We calculated mean nearest-neighbour distance and work function for 10 films that contain carbon with r2SCAN, using the unnamed code. The table gives the results.

| crystal | crystal structure | film | mean nearest-neighbour distance (Å) | work function (eV) |
|---|---|---|---|---|
| LaC2(110) | – | 14 Å, La at the surface | 1.74 | 2.24 |
| Ti2BC(100) | – | 9 Å, Ti at the surface | 2.01 | 3.09 |
| HfC(110) | rock salt | 6.6 Å | 2.15 | 3.24 |
| TiTaCN(11-20) | R3m | 9.2 Å | 2.09 | 3.54 |
| Zr3TaW2C6(11-20) | – | 9 Å, Ta at the surface | 2.15 | 3.65 |
| NbC(001) | rock salt | 13.4 Å | 2.18 | 3.66 |
| TaVC2(110) | P4/mmm | 6.5 Å | 2.09 | 3.74 |
| ZrWC2(11-20) | P-6m2 | 9.3 Å | 2.14 | 3.78 |
| Ta4NbC5(100) | – | 9 Å, Ta at the surface | 2.10 | 4.17 |
| TiCrC2(11-20) | R-3m | 7.3 Å | 1.97 | 4.37 |

Of the crystals listed, TiCrC2(11-20) has the largest work function (4.37 eV) and LaC2(110) the smallest work function (2.24 eV). In this set, the mean nearest-neighbour distance does not follow the work function in any clear way.